The table below lists the transverse speed of sound, shear modulus and formation energy of 15 crystals of space group P2/m, all calculated with SevenNet-0 in SevenNet 0.13.0.

| crystal | transverse speed of sound (km/s) | shear modulus (GPa) | formation energy (eV/atom) |
|---|---|---|---|
| MgPbB4C4 | 3.214 | 47.74 | -0.02 |
| Al3Co2CuRu2 | 2.822 | 60.23 | -0.39 |
| HfTiTaNbN4 | 2.800 | 84.05 | -1.40 |
| Ca4Li5Al3 | 2.786 | 12.21 | -0.15 |
| Ca4Li7Al | 2.708 | 9.03 | -0.06 |
| CoCu | 2.299 | 47.22 | 0.14 |
| Mg2ZnCd3S6 | 2.261 | 22.95 | -0.78 |
| MnCoAs4 | 2.258 | 37.16 | -0.33 |
| NaLiSc2F8 | 2.249 | 15.65 | -3.49 |
| Ni2PdPt | 2.201 | 62.43 | 0.01 |
| Pb6SeS5 | 1.729 | 22.21 | -0.55 |
| TaW2Mo | 1.655 | 44.12 | -0.20 |
| TiTaW2 | 1.601 | 38.17 | -0.18 |
| NbW3 | 1.588 | 40.60 | -0.14 |
| TaW3 | 1.578 | 45.52 | -0.19 |

No crystal in the table exceeds CoCu in formation energy (0.14 eV/atom), and none falls below NaLiSc2F8 (-3.49 eV/atom). Knowing the formation energy of a crystal here tells us little about its shear modulus. Split the table into the 3 crystals that contain lithium and the rest. The mean formation energy is -1.23 eV/atom in the first group and -0.34 eV/atom in the second.